The table below lists the mean nearest-neighbour distance and surface energy of 9 films with (11-20) faces that contain arsenic, all calculated with CHGNet 0.3.0 in the chgnet package.

```
crystal          crystal structure   film  mean nearest-neighbour distance (Å)  surface energy (J/m²)
CaCd2As2(11-20)              P-3m1  8.9 Å                                 2.76                   0.29
NaSn2As2(11-20)               R-3m  4.1 Å                                 2.70                   0.25
In2SbAs(11-20)                 R3m  6.7 Å                                 2.67                   0.14
SrZn2As2(11-20)              P-3m1  4.3 Å                                 2.61                   0.31
GaInSbAs(11-20)                R3m  4.3 Å                                 2.54                   0.21
Ga3Sb2As(11-20)               P3m1  4.2 Å                                 2.51                   0.26
Al3SbAs2(11-20)               P3m1  6.2 Å                                 2.47                   0.39
AlGa2As3(11-20)               P3m1  4.0 Å                                 2.41                   0.34
Al5As3P2(11-20)                R3m  8.0 Å                                 2.38                   0.46
```

The largest mean nearest-neighbour distance in the table belongs to CaCd2As2(11-20), at 2.76 Å, and the smallest to Al5As3P2(11-20), at 2.38 Å. The mean nearest-neighbour distance and the surface energy tend to move in opposite directions: a larger mean nearest-neighbour distance mostly goes with a lower surface energy. One case running against this is CaCd2As2(11-20), whose mean nearest-neighbour distance (2.76 Å) exceeds that of GaInSbAs(11-20) (2.54 Å) while its surface energy (0.29 J/m²) is higher than that of GaInSbAs(11-20) (0.21 J/m²).